Overview of minimum direct gaps in crystals that contain tin

Calculated with HSE06@PBE in GPAW 26.7.0, the minimum direct gaps of 19 crystals that contain tin are collected in the table below. Structures used here come from an earlier relaxation with PBEsol. The mean atomic mass is not a calculated result but follows from the formula.

```json
[
  {"crystal": "Zr3Sn3N8", "structure": "Imm2", "mean atomic mass (u)": 53.0, "minimum direct gap (eV)": 2.110},
  {"crystal": "HfSnTe4", "structure": "I-4", "mean atomic mass (u)": 134.6, "minimum direct gap (eV)": 1.060},
  {"crystal": "Sr2HfSnO6", "structure": "P4/m", "mean atomic mass (u)": 56.8, "minimum direct gap (eV)": 5.790},
  {"crystal": "Zn2Sn3O8", "structure": "C2/m", "mean atomic mass (u)": 47.3, "minimum direct gap (eV)": 3.204},
  {"crystal": "SiGeSnN4", "structure": "I2_12_12_1", "mean atomic mass (u)": 39.4, "minimum direct gap (eV)": 3.070},
  {"crystal": "Hf3SnO8", "structure": "Amm2", "mean atomic mass (u)": 65.2, "minimum direct gap (eV)": 4.745},
  {"crystal": "Cs2HgSnTe4", "structure": "I-42m", "mean atomic mass (u)": 136.9, "minimum direct gap (eV)": 1.775},
  {"crystal": "MgSn4O5", "structure": "P6_3mc", "mean atomic mass (u)": 57.9, "minimum direct gap (eV)": 1.427},
  {"crystal": "CaHfSnPbO6", "structure": "F-43m", "mean atomic mass (u)": 64.0, "minimum direct gap (eV)": 4.950},
  {"crystal": "Zr2HfSnSe8", "structure": "I-4", "mean atomic mass (u)": 92.6, "minimum direct gap (eV)": 1.593},
  {"crystal": "SiGeSn2O6", "structure": "R3", "mean atomic mass (u)": 43.4, "minimum direct gap (eV)": 3.951},
  {"crystal": "HfSnO3", "structure": "cubic perovskite", "mean atomic mass (u)": 69.0, "minimum direct gap (eV)": 2.759},
  {"crystal": "Hf2SiSnO8", "structure": "P-1", "mean atomic mass (u)": 52.6, "minimum direct gap (eV)": 4.848},
  {"crystal": "SiSn3O8", "structure": "Pmmm", "mean atomic mass (u)": 42.7, "minimum direct gap (eV)": 2.955},
  {"crystal": "Mg4ZnSnO6", "structure": "P2/m", "mean atomic mass (u)": 31.4, "minimum direct gap (eV)": 1.934},
  {"crystal": "LaTaSn2O6", "structure": "C2/m", "mean atomic mass (u)": 65.3, "minimum direct gap (eV)": 3.017},
  {"crystal": "ZnSnO3", "structure": "R3c", "mean atomic mass (u)": 46.4, "minimum direct gap (eV)": 3.068},
  {"crystal": "SnH5CN2Cl3", "structure": "Amm2", "mean atomic mass (u)": 22.5, "minimum direct gap (eV)": 2.326},
  {"crystal": "Zr2SnPbO6", "structure": "P4/mmm", "mean atomic mass (u)": 60.4, "minimum direct gap (eV)": 3.099}
]
```

In these data, minimum direct gap and mean atomic mass do not appear to be related in any clear way. With 5.790 eV, Sr2HfSnO6 has the largest minimum direct gap listed, while HfSnTe4 has the smallest at 1.060 eV.